Below are the mean nearest-neighbour distance and surface energy of 12 films with (001) faces. They were calculated with MACE, using MACE-MPA-0.

| crystal | crystal structure | film | mean nearest-neighbour distance (Å) | surface energy (J/m²) |
|---|---|---|---|---|
| Cr(001) | bcc | 8.5 Å | 2.45 | 3.43 |
| Ni(001) | fcc | 5.2 Å | 2.42 | 2.64 |
| NbC(001) | rock salt | 9.0 Å | 2.18 | 1.58 |
| AlCo2Cu(001) | C2/c | 8.3 Å | 2.44 | 1.53 |
| SnO2(001) | Pbcn | 10.6 Å | 2.04 | 1.39 |
| Al2Ga2SiO8(001) | C2/m | 7.4 Å | 1.81 | 1.24 |
| MgSiO3(001) | C2/c | 4.9 Å | 1.71 | 1.05 |
| Al(001) | fcc | 8.0 Å | 2.86 | 0.99 |
| Au8Pt(001) | I4/mmm | 6.1 Å | 2.87 | 0.98 |
| SnAs(001) | rock salt | 14.3 Å | 2.82 | 0.35 |
| SnSiO4(001) | P2_1 | 9.4 Å | 1.70 | 0.33 |
| RbCl(001) | rock salt | 13.4 Å | 3.31 | 0.12 |

At 3.31 Å, RbCl(001) showed the largest mean nearest-neighbour distance of the table. SnSiO4(001) showed the smallest mean nearest-neighbour distance, at 1.70 Å. The mean nearest-neighbour distance showed no clear dependence on surface energy across the table.